### Poisson's ratio, mean nearest-neighbour distance and transverse speed of sound of crystals of four elements

This page collects Poisson's ratio, mean nearest-neighbour distance and transverse speed of sound for 11 crystals of four elements. All values come from Stillinger-Weber calculations in LAMMPS.

```
crystal             Poisson's ratio  mean nearest-neighbour distance (Å)  transverse speed of sound (km/s)
Cd2Hg3Te4Se (Imm2)            0.328                                 2.74                             1.537
CdHgTeS (R3m)                 0.322                                 2.60                             1.752
ZnCd5SeS5 (P2)                0.248                                 2.47                             2.770
CdHgSeS (Ima2)                0.292                                 2.56                             2.053
Cd10Te3Se5S2 (Pm)             0.268                                 2.62                             2.220
Zn3CdHg4Te8 (Cm)              0.335                                 2.71                             1.578
Hg4TeSeS2 (Amm2)              0.347                                 2.59                             1.538
Zn3HgTeSe3 (Cm)               0.318                                 2.51                             2.102
Cd3HgSe2S2 (P3m1)             0.271                                 2.56                             2.302
Cd5Te3SeS (Pm)                0.282                                 2.66                             2.060
Cd8TeSe3S4 (P3m1)             0.252                                 2.57                             2.483
```

The table shows a tendency for transverse speed of sound to fall where mean nearest-neighbour distance rises. Compare Cd10Te3Se5S2 with CdHgSeS: Cd10Te3Se5S2 has the larger mean nearest-neighbour distance, 2.62 Å against 2.56 Å, while its transverse speed of sound of 2.220 km/s is higher than the 2.053 km/s of CdHgSeS. The tendency also fails for Cd5Te3SeS and Hg4TeSeS2. Cd5Te3SeS reaches a larger mean nearest-neighbour distance than Hg4TeSeS2, 2.66 Å against 2.59 Å, and still ends up with a higher transverse speed of sound: 2.060 km/s compared with 1.538 km/s. Cd2Hg3Te4Se shows the largest mean nearest-neighbour distance in the table, at 2.74 Å, while ZnCd5SeS5 has the smallest, at 2.47 Å.